**Lattice parameter c and minimum direct gap for a set of crystals of space group R-3**

Listed below are the lattice parameter c and minimum direct gap of 6 crystals of space group R-3. All values were obtained from calculations with PBEsol+D3(BJ) in SIESTA.

```
crystal    c (Å)  minimum direct gap (eV)
Al2O3    13.3278                    5.896
ZnSiO3   13.5799                    4.447
MgGeO3   13.6939                    3.806
ZnGeO3   13.6425                    2.529
CdGeO3   14.7867                    1.708
ZnSnO3   13.8428                    1.401
```

As a rule, the crystals with the larger minimum direct gap are those with the smaller lattice parameter c. This does not hold for MgGeO3 and ZnGeO3. The minimum direct gap of MgGeO3 is larger (3.806 eV against 2.529 eV), but its lattice parameter c is larger (13.6939 Å against 13.6425 Å). For the 3 crystals that contain germanium, the mean lattice parameter c is 14.0410 Å. For the remaining crystals it is 13.5835 Å.